Calculations with revPBE+D3(BJ) in Quantum ESPRESSO 7.5 supply the band gaps of 7 crystals that contain caesium, which the following table sets side by side. The atomic positions and cell shapes are relaxed beforehand with PBE. The mean atomic mass does not come from the calculations. It follows directly from the chemical formula.

```
crystal     structure  band gap (eV)  mean atomic mass (u)
CsSrI3             P1           3.90                 120.2
CsBe2BO3F2        R32           6.28                  27.5
Cs2Se        P6_3/mmc           2.00                 114.9
Cs2Se          P2_1/c           2.03                 114.9
Cs2Se            Pnma           2.03                 114.9
CsSrCl3            P1           5.27                  65.4
CsSrBr3            P1           4.45                  92.0
```

Where the mean atomic mass is higher, the band gap tends to be smaller. With a mean atomic mass of 120.2 u, CsSrI3 outranks Cs2Se (P6_3/mmc) at 114.9 u. Its band gap, however, comes out larger: 3.90 eV for CsSrI3 against 2.00 eV for Cs2Se (P6_3/mmc).

revPBE+D3(BJ) tends to give band gaps that are smaller than the measured values.